# Calculated mean nearest-neighbour distance and formation energy for crystals of space group R-3m that contain copper

We have now calculated the mean nearest-neighbour distance and formation energy for 11 crystals of space group R-3m that contain copper, using PET-OMat-S in UPET 0.3.1, and the results are collected in the table. Unlike the other columns, the mean atomic mass comes straight from the formula rather than from the calculations.

```
crystal    mean nearest-neighbour distance (Å)  formation energy (eV/atom)  mean atomic mass (u)
MnCuSe2                                 2.6243                       -0.25                 69.11
Cu3Pd3Sn2                               2.6575                       -0.23                 93.41
Ni3Cu3Si2                               2.4218                       -0.21                 52.86
CuBiSe2                                 2.7647                       -0.17                107.62
Al2Cu2Ag                                2.6087                       -0.04                 57.79
Cu3Pd2                                  2.5762                       -0.03                 80.70
Ni2Cu3                                  2.5118                        0.00                 61.60
Cu4GeTe5                                2.7666                        0.01                 96.48
Mn4Cu                                   2.4215                        0.08                 56.66
CoCu2Ag                                 2.5572                        0.20                 73.47
In2FeCu4W                               2.6496                        0.36                 90.44
```

On the whole, the mean nearest-neighbour distance follows the mean atomic mass upward, although some crystals may not fit the trend. The trend does not hold for Cu3Pd2 compared with MnCuSe2. With 80.70 u against 69.11 u, Cu3Pd2 has the higher mean atomic mass, but its mean nearest-neighbour distance of 2.5762 Å is smaller than that of MnCuSe2, which is 2.6243 Å. Likewise, CoCu2Ag has a higher mean atomic mass than Al2Cu2Ag (73.47 u and 57.79 u), while its mean nearest-neighbour distance is smaller, with 2.5572 Å for CoCu2Ag and 2.6087 Å for Al2Cu2Ag. Cu4GeTe5 comes out on top for mean nearest-neighbour distance with 2.7666 Å, while Mn4Cu sits at the bottom with 2.4215 Å.